The table below lists density of states near the Fermi level and change in volume per atom for 9 point defects in crystals that contain sulfur. These are calculated values, obtained with LDA using CP2K.

```
crystal  crystal structure                                           defect  DOS within 0.4 eV of the Fermi level (states/eV per atom)  change in volume (%)
NiS                    R3m                                         16.7% Cl                                                       0.60                 3.837
TiSeS                P-3m1                                           25% Bi                                                       0.35                 3.809
VMoS4                P-6m2                                           25% As                                                       0.43                 2.668
VS2              CdI2 type                                         5.56% Sb                                                       0.59                 2.074
Co2NiS4             spinel                       Cu-doped, cell of 28 atoms                                                       0.50                 1.218
Co2CuS4             spinel                                         12.5% Si                                                       0.44                 1.098
GeSeS                P-3m1                                         4.17% In                                                       0.23                 0.593
TiS2             CdI2 type   25% Sc, +3% biaxial strain in the (0001) plane                                                       0.23                -0.130
VMoSe3S               P3m1  16.7% P, −1% biaxial strain in the (0001) plane                                                       0.24                -5.136
```

In most cases, a crystal whose change in volume per atom is larger also has a density of states near the Fermi level that is higher. An example that does not fit is TiSeS with 25% Bi against Cu-doped Co2NiS4: 3.809 % against 1.218 % in change in volume per atom, but 0.35 states/eV per atom against 0.50 states/eV per atom in density of states near the Fermi level, so the density of states near the Fermi level of TiSeS with 25% Bi is lower. Averaged over the 3 entries that contain selenium, the density of states near the Fermi level is 0.27 states/eV per atom, compared with 0.46 states/eV per atom for the remaining ones. NiS with 16.7% Cl and TiSeS with 25% Bi have nearly the same change in volume per atom (3.837 % and 3.809 %), but their densities of states near the Fermi level differ clearly, at 0.60 states/eV per atom and 0.35 states/eV per atom.